Computed volume per atom and density of crystals that contain tungsten

The following volume per atom and density of 9 crystals that contain tungsten were calculated with VASP at the PBEsol level. Mean atomic masses are taken from the formulas, not from the calculations.

| crystal | volume per atom (Å³) | mean atomic mass (u) | density (g/cm³) |
|---|---|---|---|
| YbZrWO6 (P4mm) | 13.47 | 60.46 | 7.452 |
| TaNbW2O8 (Pm) | 11.34 | 64.13 | 9.387 |
| PtWO4 (Cmmm) | 11.27 | 73.82 | 10.873 |
| HfTiWN3 (Imm2) | 10.24 | 75.37 | 12.223 |
| NbAlWC (P6_3mc) | 13.66 | 78.93 | 9.597 |
| NbVWSe8 (Cm) | 29.38 | 87.22 | 4.930 |
| TiW (Cmm2) | 15.81 | 115.85 | 12.166 |
| WMo2 (CdI2 type) | 15.49 | 125.25 | 13.429 |
| NbW3 (Cmmm) | 16.08 | 161.11 | 16.635 |

The density tends to follow the mean atomic mass: a higher mean atomic mass usually comes with a higher density. The tendency does not hold for NbVWSe8 and PtWO4. With a higher mean atomic mass (87.22 u against 73.82 u), NbVWSe8 still has a lower density (4.930 g/cm³ against 10.873 g/cm³). Density equals mean atomic mass over volume per atom. The atoms of NbVWSe8 are heavier than those of PtWO4, but they occupy more room (29.38 Å³ against 11.27 Å³), so NbVWSe8 is the less dense crystal. Among these crystals, the highest density belongs to NbW3 and the lowest density to NbVWSe8.

Calculations of this kind do not show whether all of these crystals can be made. Some of them exist only on paper.